What follows is a table of density of states near the Fermi level, surface energy, work function and mean nearest-neighbour distance for 12 films with (11-20) faces, computed with PBEsol in SIESTA 5.4.2.

| crystal | crystal structure | film | DOS within 0.2 eV of the Fermi level (states/eV per atom) | surface energy (J/m²) | work function (eV) | mean nearest-neighbour distance (Å) |
|---|---|---|---|---|---|---|
| Y(11-20) | hcp | 5.4 Å | 2.032 | 1.25 | 2.2 | 3.3656 |
| TiCuSb(11-20) | P6_3/mmc | 9.0 Å | 1.073 | 1.11 | 4.1 | 2.6550 |
| TiBeB(11-20) | P-6m2 | 4.9 Å | 0.712 | 3.86 | 4.3 | 1.9992 |
| LuScPCl(11-20) | R3m | 3.8 Å | 0.683 | 1.20 | 2.8 | 2.5219 |
| Cs2TiPCl(11-20) | P-6m2 | 8.5 Å | 0.491 | -0.02 | 1.6 | 2.9789 |
| Al3Ni(11-20) | R-3m | 7.2 Å | 0.484 | 1.55 | 4.0 | 2.4833 |
| TaP(11-20) | WC type | 11.6 Å | 0.434 | 2.98 | 4.0 | 2.4890 |
| PtSn(11-20) | NiAs type | 6.2 Å | 0.409 | 1.35 | 4.5 | 2.6936 |
| TlAuP2(11-20) | R3m | 6.1 Å | 0.371 | 0.32 | 4.7 | 2.3667 |
| ZnCu(11-20) | R-3m | 5.2 Å | 0.333 | 1.93 | 4.1 | 2.4872 |
| TaHgS2(11-20) | R-3m | 9.9 Å | 0.272 | 0.75 | 4.8 | 2.4801 |
| Ca2N(11-20) | R-3m | 8.9 Å | 0.246 | 1.08 | 1.2 | 2.2687 |

TiBeB(11-20) has the highest surface energy here (3.86 J/m²), and Cs2TiPCl(11-20) the lowest (-0.02 J/m²). Density of states near the Fermi level and surface energy show no clear relation here. Take Cs2TiPCl(11-20) and Al3Ni(11-20): almost equal in density of states near the Fermi level, at 0.491 states/eV per atom and 0.484 states/eV per atom, but clearly apart in surface energy, at -0.02 J/m² and 1.55 J/m².